# Films with (110) faces that contain selenium: mean nearest-neighbour distance and surface energy

Set out below are the mean nearest-neighbour distance and surface energy of 12 films with (110) faces that contain selenium. Every value was calculated with SevenNet, using SevenNet-0.

| crystal | crystal structure | film | mean nearest-neighbour distance (Å) | surface energy (J/m²) |
|---|---|---|---|---|
| KNaSe(110) | half-Heusler | 7.7 Å | 3.06 | 0.234 |
| SnPb3Te3Se(110) | P4/mmm | 12.9 Å | 3.03 | 0.110 |
| PbSe(110) | rock salt | 11.0 Å | 2.98 | 0.334 |
| In2TeSe(110) | P4/mmm | 15.3 Å | 2.94 | 0.073 |
| Sn4Pb2Te3Se3(110) | P2/m | 11.3 Å | 2.91 | 0.201 |
| Sb4Te3Se3(110) | C2/m | 14.0 Å | 2.77 | 0.101 |
| InAgSe2(110) | I-42d | 8.6 Å | 2.59 | 0.240 |
| BiAsSe(110) | Pnma | 3.5 Å | 2.57 | 0.189 |
| PdSe2(110) | Pa-3 | 6.6 Å | 2.45 | 0.161 |
| InCuSe2(110) | I-42d | 6.1 Å | 2.44 | 0.283 |
| GaAgSe2(110) | I-42d | 4.2 Å | 2.42 | 0.214 |
| Bi2SeO6(110) | Ccce | 10.7 Å | 1.93 | 0.163 |

No crystal in the table exceeds KNaSe(110) in mean nearest-neighbour distance (3.06 Å), and none falls below Bi2SeO6(110) (1.93 Å). Within this table, the surface energy and the mean nearest-neighbour distance show no clear relation to one another.